I ran r2SCAN calculations in the unnamed code for 12 silver-doped crystals, and the table collects the resulting maximum gap near the Fermi level, substitution energy, distance to the site's neighbours and change in volume per atom.

| crystal | crystal structure | defect | max. gap near the Fermi level (eV) | substitution energy (eV) | mean distance to neighbours (Å) | change in volume (%) |
|---|---|---|---|---|---|---|
| GeTe | R3m | Ag-doped, cell of 32 atoms | 0.6 | 0.0 | 3.0722 | -0.6 |
| MgCu2GeTe4 | I-42m | Ag-doped, cell of 40 atoms | 0.4 | 0.1 | 2.7559 | 1.2 |
| LiCl | rock salt | Ag-doped, cell of 54 atoms | 5.1 | 3.1 | 2.6879 | 1.5 |
| HfPbO3 | R3c | Ag-doped, cell of 30 atoms | 3.1 | 3.3 | 2.6573 | -2.8 |
| MgSe | wurtzite | Ag-doped, cell of 48 atoms | 2.8 | 3.8 | 2.6287 | 0.1 |
| Cd2AsP3 | C2 | Ag-doped, cell of 24 atoms | 0.9 | 1.2 | 2.5964 | -0.8 |
| MgS | P6_3mc | Ag-doped, cell of 32 atoms | 3.3 | 4.2 | 2.5248 | 0.3 |
| ZnS | R3m | Ag-doped, cell of 30 atoms | 2.4 | 2.6 | 2.4783 | 1.0 |
| MgTa2O6 | P4_2/mnm | Ag-doped, cell of 36 atoms | 1.9 | 7.0 | 2.2374 | 2.0 |
| MgMoO4 | C2/m | Ag-doped, cell of 24 atoms | 2.5 | 6.8 | 2.2351 | 3.8 |
| MgZnO2 | Pmc2_1 | Ag-doped, cell of 32 atoms | 1.7 | 6.7 | 2.2059 | 1.8 |
| Si3SnO8 | Immm | Ag-doped, cell of 48 atoms | 3.3 | 10.2 | 2.0215 | 3.0 |

I see a general tendency for the change in volume per atom to be larger when the substitution energy is higher. It is a tendency, not a law. Ag-doped HfPbO3 and Ag-doped MgCu2GeTe4 break the pattern. With 3.3 eV, Ag-doped HfPbO3 has the higher substitution energy (against 0.1 eV for Ag-doped MgCu2GeTe4), while its change in volume per atom of -2.8 % is smaller than the 1.2 % of Ag-doped MgCu2GeTe4. The largest change in volume per atom in the table belongs to Ag-doped MgMoO4, at 3.8 %, and the smallest to Ag-doped HfPbO3, at -2.8 %. All defects here are neutral, and I give their energies for atoms exchanged with the pure elements.